Computed formation energy, effective electron mass and effective hole mass of crystals of space group Cm

The values below were calculated, not measured. They cover formation energy, effective electron mass and effective hole mass for 11 crystals of space group Cm and were obtained with PBEsol in VASP. The mean atomic mass was not calculated but followed from the formula.

| crystal | mean atomic mass (u) | formation energy (eV/atom) | electron mass (mₑ) | hole mass (mₑ) |
|---|---|---|---|---|
| Al4GaB3As8 | 50.6 | -0.07 | 0.14 | 0.20 |
| CdHgSn2Te4 | 132.6 | -0.20 | 0.20 | 0.25 |
| AlIn4As2P3 | 72.9 | -0.26 | 0.05 | 0.12 |
| AlGa3InAs3P2 | 63.8 | -0.33 | 0.06 | 0.15 |
| AlGa4P4N | 44.4 | -0.38 | 0.12 | 0.37 |
| Zn3Cd4Te6Se | 106.5 | -0.41 | 0.06 | 0.16 |
| Cd6Te2SeS3 | 92.1 | -0.51 | 0.08 | 0.20 |
| Zn4TeSeS2 | 66.5 | -0.62 | 0.13 | 0.30 |
| Al3B3AsN5 | 21.5 | -0.71 | 0.54 | 0.57 |
| MgZn2CdSe2S2 | 61.2 | -0.83 | 0.14 | 0.35 |
| YAl3In2N6 | 40.3 | -0.95 | 0.21 | 1.35 |

Where the effective hole mass was larger, the formation energy was mostly lower. Against this tendency, CdHgSn2Te4 had a larger effective hole mass than Zn3Cd4Te6Se (0.25 mₑ and 0.16 mₑ) but a higher formation energy (-0.20 eV/atom and -0.41 eV/atom).